Fermi velocity and mean nearest-neighbour distance for a set of crystals that contain tin

We calculated the Fermi velocity and mean nearest-neighbour distance of 10 crystals that contain tin with HSE06. The calculations used the unnamed code. The table gives the results. Unlike the other columns, the mean atomic mass needs no calculation. The formula gives it.

```
crystal,structure,mean Fermi velocity (×10⁵ m/s),mean atomic mass (u),mean nearest-neighbour distance (Å)
NiAuPdSn,P3m1,6.29,120,2.521
NiSn,CsCl type,7.66,89,2.737
NiPd2Sn,Heusler,8.46,98,2.690
NiAuSnSb,P3m1,8.95,124,2.634
Sn2C,antifluorite,9.55,83,2.725
LiPd2Sn,Heusler,10.83,85,2.723
InNiSn,half-Heusler,12.29,97,2.667
LiInSn,half-Heusler,12.48,80,2.808
InAuSn,half-Heusler,12.54,144,2.878
SnSb,rock salt,15.43,120,3.057
```

- The Fermi velocity ranges from 6.29 ×10⁵ m/s for NiAuPdSn to 15.43 ×10⁵ m/s for SnSb.
- Fermi velocity and mean nearest-neighbour distance mostly rise together. A higher Fermi velocity usually comes with a larger mean nearest-neighbour distance.
- An exception is InNiSn. Its Fermi velocity of 12.29 ×10⁵ m/s is higher than the 7.66 ×10⁵ m/s of NiSn. Its mean nearest-neighbour distance of 2.667 Å is smaller than the 2.737 Å of NiSn.